## Crystals of the WC type, lattice parameter a and formation energy

Computed with revPBE (SIESTA): lattice parameter a and formation energy for 6 crystals of the WC type.

```
crystal	a (Å)	formation energy (eV/atom)
MoP	3.26	-0.657
NbN	2.97	-1.216
TaC	3.06	-0.264
NbP	3.35	-1.007
TaP	3.33	-0.933
WP	3.26	-0.382
```

Sorting by the lattice parameter a does not sort the formation energy in any clear way.